The table below lists the maximum zone-centre phonon frequency without LO shift and formation energy of 11 crystals that contain bismuth, calculated with r2SCAN in VASP.

| crystal | structure | max. phonon at Γ, no LO shift (cm⁻¹) | formation energy (eV/atom) |
|---|---|---|---|
| InBiTe2 | R-3m | 104.3 | -0.292 |
| CuAgPdBi | F-43m | 122.9 | 0.090 |
| PdBi | NiAs type | 175.3 | -0.297 |
| Mg2CdBi2 | P-3m1 | 207.1 | -0.149 |
| NiBi | NiAs type | 209.9 | 0.014 |
| ScNiBi | half-Heusler | 221.4 | -0.714 |
| TiCoBi | half-Heusler | 239.1 | -0.293 |
| In3BiP2 | I-4m2 | 298.3 | -0.202 |
| Bi4TeSO4 | Cmmm | 469.9 | -0.999 |
| Ba2BiAsO6 | Fm-3m | 694.3 | -2.174 |
| KHfTiBiO6 | F-43m | 873.6 | -2.708 |

The maximum zone-centre phonon frequency without LO shift ranges from 104.3 cm⁻¹ for InBiTe2 to 873.6 cm⁻¹ for KHfTiBiO6. Crystals with a higher formation energy tend to have a lower maximum zone-centre phonon frequency without LO shift.

The trend does not hold for every pair. NiBi has the higher formation energy (0.014 eV/atom against -0.292 eV/atom), yet its maximum zone-centre phonon frequency without LO shift is higher than that of InBiTe2 (209.9 cm⁻¹ against 104.3 cm⁻¹). The mean maximum zone-centre phonon frequency without LO shift is 679.3 cm⁻¹ over the 3 crystals that contain oxygen and 197.3 cm⁻¹ over the rest.